## Crystals that contain lutetium: calculated volume per atom, formation energy and density

This table covers 9 crystals that contain lutetium. The columns give volume per atom, formation energy and density, calculated with r2SCAN using the unnamed code. The mean atomic mass column is derived from the formula alone.

```
crystal,structure,mean atomic mass (u),volume per atom (Å³),formation energy (eV/atom),density (g/cm³)
LuTaN2,P6_3/mmc,96,11.5,-1.73,13.80
LuRuB4,Pbam,53,9.8,-0.70,9.02
Lu2Ga8Cu,P4/mmm,88,17.6,-0.38,8.35
RbLuAg8Sb4,C2/m,115,23.0,-0.17,8.31
LuAlO3,R3c,50,10.0,-3.56,8.30
Lu2AlGaB8,Amm2,44,9.9,-0.43,7.42
LuYAl2O6,P4/mmm,41,9.9,-3.46,6.96
LuYAl2O6,Pmma,41,10.0,-3.59,6.86
Lu2Sc6CN,Fm-3m,65,20.2,-0.40,5.30
```

The highest formation energy belongs to RbLuAg8Sb4. The lowest belongs to LuYAl2O6 (Pmma). As a tendency, a higher formation energy goes with a higher mean atomic mass. Lu2AlGaB8 and LuTaN2 go against the tendency. The formation energy is higher for Lu2AlGaB8, at -0.43 eV/atom against -1.73 eV/atom. Its mean atomic mass is still lower, at 44 u against 96 u. The 3 crystals that contain oxygen have a mean formation energy of -3.54 eV/atom. The others average -0.64 eV/atom.